Below you'll find lattice parameter a and density for 10 crystals of the Cu3Au type. These are calculated values. I used VASP 6.6.1 with r2SCAN. The mean atomic mass follows from the formula alone. The calculations don't give it.

```
crystal  a (Å)  density (g/cm³)  mean atomic mass (u)
K3Br     5.890             1.60                  49.3
As3S     4.188             5.82                  64.2
Cd3C     4.123             8.28                  87.3
CoSn3    4.493             7.60                 103.8
Y3W      4.697             7.22                 112.6
In3Sb    4.788             7.05                 116.6
LuPd3    4.054            12.31                 123.6
Ag3Au    4.120            12.36                 130.1
Cs3Hg    6.614             3.44                 149.8
YPb3     4.862            10.26                 177.6
```

There is a rough inverse trend. A larger lattice parameter a mostly comes with a lower density. Compare YPb3 with As3S. YPb3 has a larger lattice parameter a (4.862 Å against 4.188 Å). Its density, though, is higher: 10.26 g/cm³ against 5.82 g/cm³. For Ag3Au the lattice parameter a is 4.120 Å, for As3S it is 4.188 Å, so nearly the same. The density is 12.36 g/cm³ for Ag3Au but 5.82 g/cm³ for As3S.